# Point defects in crystals that contain nitrogen: defect formation energy and maximum atomic spin moment

Below are 9 point defects in crystals that contain nitrogen with their defect formation energy and maximum atomic spin moment. Each value was calculated in the unnamed plane-wave code with PBE.

| crystal | crystal structure | defect | defect formation energy (eV) | max. spin moment of an atom (μB) |
|---|---|---|---|---|
| Si5GeN8 | I-4 | Si vacancy (site 2 of 2), cell of 27 atoms | 9.750 | 0.408 |
| SrLiN | P4_2/mmc | N interstitial, cell of 25 atoms | 0.720 | 0.150 |
| YSc2Al2InN6 | P1 | Sc vacancy (site 2 of 2), cell of 35 atoms | 9.058 | 0.509 |
| GaInN2 | R3m | In vacancy, cell of 27 atoms | 5.627 | 0.550 |
| Si9Ge3N16 | P1 | N vacancy (site 3 of 16), cell of 27 atoms | 5.336 | 0.093 |
| YGa2N3 | P3m1 | N interstitial, cell of 25 atoms | 2.191 | 0.243 |
| ScGaN2 | P-4m2 | Ga vacancy, cell of 31 atoms | 6.700 | 0.405 |
| ZnAl6SiN8 | Pm | Zn-on-N antisite (site 5 of 6), cell of 32 atoms | 9.442 | 0.068 |
| AlGaIn2N4 | Pm | Al vacancy, cell of 31 atoms | 8.820 | 0.478 |

The defect formation energy does not follow the maximum atomic spin moment in any clear way in these data. The defect formation energy is highest for the Si vacancy in Si5GeN8 and lowest for the N interstitial in SrLiN. The values are 9.750 eV and 0.720 eV.

Only neutral defects are included. The energies assume exchange of atoms with the pure elements.